### Films with (010) faces: ionisation energy, surface energy, electron affinity and band gap

The table lists ionisation energy, surface energy, electron affinity and band gap for 11 films with (010) faces, calculated with PBE in Quantum ESPRESSO.

```
crystal          crystal structure    film  ionisation energy (eV)  surface energy (J/m²)  electron affinity (eV)  band gap (eV)
Cd4Se3S(010)                    Cm   6.5 Å                     5.9                   0.27                     4.1           1.75
Na2Bi2TeS3(010)                 Cm   6.3 Å                     4.6                   0.51                     4.1           0.52
HfTiO4(010)                 P2_1/m   7.3 Å                     7.4                   0.49                     3.9           3.49
TlAgTe(010)                   Pnma   7.4 Å                     4.7                   0.19                     3.7           0.96
HfTi2Si3C6(010)                 Cm   9.7 Å                     4.3                   1.76                     3.6           0.67
HfO2(010)                   Pca2_1  10.1 Å                     7.0                   1.77                     3.5           3.56
Sc5InN6(010)                  C2/m  14.5 Å                     3.6                   2.62                     3.1           0.54
AlBN2(010)                      Cm   5.4 Å                     5.1                   1.46                     3.0           2.13
Sc4AlInN6(010)                Pmmn  14.2 Å                     3.3                   2.47                     2.8           0.55
ZrHfO4(010)                 P2_1/m   7.2 Å                     6.0                   0.91                     2.3           3.65
La4S5O(010)                     Cm   8.6 Å                     4.5                   0.58                     2.1           2.37
```

ZrHfO4(010) tops the table in band gap with 3.65 eV, while Na2Bi2TeS3(010) comes last with 0.52 eV. In most pairs, the crystal with the larger band gap also has the higher ionisation energy. The tendency does not hold for HfTi2Si3C6(010) and Na2Bi2TeS3(010). The band gap of HfTi2Si3C6(010) is larger, at 0.67 eV against 0.52 eV, but its ionisation energy is lower: 4.3 eV against 4.6 eV.